Worked example: volume per atom, Debye temperature and Poisson's ratio of crystals of space group Pmm2

Using VASP at the PBEsol level, we computed the volume per atom, Debye temperature and Poisson's ratio of 11 crystals of space group Pmm2. The table collects these results.

```
crystal      volume per atom (Å³)  elastic Debye temperature (K)  Poisson's ratio
Ga4SbAsP2                    22.6                            347           0.2440
CuRu3                        13.0                            453           0.3220
MgZnCd2Te4                   32.4                            178           0.3379
Ta2SiGe                      16.1                            286           0.3663
Zn4TeSeS2                    22.0                            288           0.3076
In4SbAsP2                    28.3                            245           0.2961
AlGaIn2Sb4                   31.7                            220           0.2756
Al3InSb2As2                  27.2                            286           0.2793
Cd4Te3Se                     32.6                            166           0.3514
AlNi2Cu                      11.3                            454           0.3219
SrSn2PbO6                    13.6                            444           0.2703
```

In most cases, the crystal with the larger volume per atom has the lower Debye temperature. The tendency does not hold for Ga4SbAsP2 and Ta2SiGe. The volume per atom of Ga4SbAsP2 is larger, 22.6 Å³ against 16.1 Å³, but its Debye temperature, 347 K, is higher than that of Ta2SiGe, 286 K. Averaged over the 3 crystals that contain indium, the volume per atom is 29.1 Å³. For the remaining crystals the average is 20.4 Å³.